The table collects the calculated density of states near the Fermi level and volume per atom of 11 crystals that contain tungsten, obtained with WC as implemented in GPAW 26.7.0.

```
crystal    structure  DOS within 0.2 eV of the Fermi level (states/eV per atom)  volume per atom (Å³)
WC           WC type                                                        0.1                10.328
WO2         P4_2/mnm                                                        0.2                10.965
HfWC2          P-6m2                                                        0.3                13.047
HfWC            P3m1                                                        0.4                13.862
HfWB            P3m1                                                        0.8                14.515
GaPt2W       Heusler                                                        0.8                15.432
TaVW2           Pmmm                                                        0.9                15.565
WMo             Cmmm                                                        0.5                15.601
TaNbW2          Pmmm                                                        0.7                16.552
TaWMo2As4      P-6m2                                                        1.0                20.304
WSe2        P4_2/mnm                                                        0.6                21.017
```

Values of the density of states near the Fermi level range from 0.1 states/eV per atom for WC to 1.0 states/eV per atom for TaWMo2As4. Crystals with a higher density of states near the Fermi level tend to have a larger volume per atom as well. The tendency does not hold for TaVW2 and WSe2. With a density of states near the Fermi level of 0.9 states/eV per atom, TaVW2 exceeds WSe2 (0.6 states/eV per atom), but its volume per atom, 15.565 Å³, is smaller than that of WSe2, 21.017 Å³. The tendency is also broken by HfWB and WMo. The density of states near the Fermi level of HfWB (0.8 states/eV per atom) is higher than that of WMo (0.5 states/eV per atom), but the volume per atom of HfWB (14.515 Å³) is smaller than the 15.601 Å³ reported for WMo.